We look at 6 films with (110) faces in this table. The surface energy and band gap were calculated with PBE+D3, using CP2K.

| crystal | crystal structure | film | surface energy (J/m²) | band gap (eV) |
|---|---|---|---|---|
| ZnCl2(110) | I-42d | 7.8 Å | 0.342 | 3.609 |
| GaCuSe2(110) | I-42d | 4.0 Å | 0.511 | 1.675 |
| Cd2As2O7(110) | C2/m | 16.7 Å | 0.567 | 1.695 |
| BaTe(110) | rock salt | 7.5 Å | 0.705 | 0.638 |
| LuSe(110) | rock salt | 8.0 Å | 1.090 | 0.000 |
| CdO(110) | rock salt | 11.7 Å | 1.483 | 0.000 |

Crystals with a larger band gap tend to have a lower surface energy. Take Cd2As2O7(110) and GaCuSe2(110). The band gap of Cd2As2O7(110) is larger, 1.695 eV against 1.675 eV. But its surface energy is higher, 0.567 J/m² against 0.511 J/m². CdO(110) has the highest surface energy in the table, at 1.483 J/m². ZnCl2(110) has the lowest surface energy, at 0.342 J/m².